# Films with (010) faces: electron affinity, ionisation energy and minimum direct gap

This table collects 12 films with (010) faces together with their electron affinity, ionisation energy and minimum direct gap. The values come from calculations with AM05, run in SIESTA. Before these calculations, the crystal structures had been relaxed with a different method, PBE.

| crystal | crystal structure | film | electron affinity (eV) | ionisation energy (eV) | minimum direct gap (eV) |
|---|---|---|---|---|---|
| Ga2S3(010) | Cc | 9.8 Å | 4.070 | 5.935 | 1.88 |
| GaAl3N4(010) | Cm | 7.9 Å | 3.156 | 5.614 | 2.46 |
| NaAlO2(010) | Pna2_1 | 7.1 Å | 2.500 | 5.565 | 3.10 |
| Al2GaAs2P(010) | Imm2 | 6.0 Å | 4.790 | 5.252 | 0.65 |
| AlGa4As5(010) | Cm | 4.1 Å | 3.432 | 5.199 | 1.89 |
| Ga3AlAs4(010) | Cm | 6.1 Å | 4.632 | 4.999 | 0.60 |
| GaInAsP(010) | Pmc2_1 | 21.5 Å | 4.061 | 4.722 | 0.66 |
| Ga3SbAs2(010) | Imm2 | 18.8 Å | 4.061 | 4.488 | 0.43 |
| Ba2LaNbO6(010) | C2/m | 6.1 Å | 1.497 | 4.299 | 2.89 |
| Li2PdO2(010) | Immm | 5.7 Å | 3.311 | 4.174 | 1.18 |
| Sc2AlIn2N5(010) | Imm2 | 9.1 Å | 2.647 | 3.931 | 1.28 |
| HfO2(010) | P2_1/c | 10.4 Å | 1.174 | 3.445 | 2.27 |

The largest minimum direct gap belongs to NaAlO2(010) (3.10 eV), and the smallest to Ga3SbAs2(010) (0.43 eV). Crystals with a larger electron affinity mostly have a smaller minimum direct gap. Ga2S3(010) and Li2PdO2(010) go against this. With 4.070 eV, Ga2S3(010) has the larger electron affinity (for Li2PdO2(010) it is 3.311 eV), but the minimum direct gap of Ga2S3(010), 1.88 eV, is larger than that of Li2PdO2(010), 1.18 eV. A further exception shows up when we compare NaAlO2(010) with HfO2(010). Even though NaAlO2(010) has the larger electron affinity of the two (2.500 eV versus 1.174 eV), the minimum direct gap of NaAlO2(010) is larger, with 3.10 eV while HfO2(010) reaches 2.27 eV. Averaged over the 5 crystals that contain arsenic, the minimum direct gap is 0.85 eV. Over all the others, it is 2.15 eV. Ga2S3(010) and GaInAsP(010) are close in electron affinity, 4.070 eV against 4.061 eV, yet they differ clearly in minimum direct gap, 1.88 eV against 0.66 eV.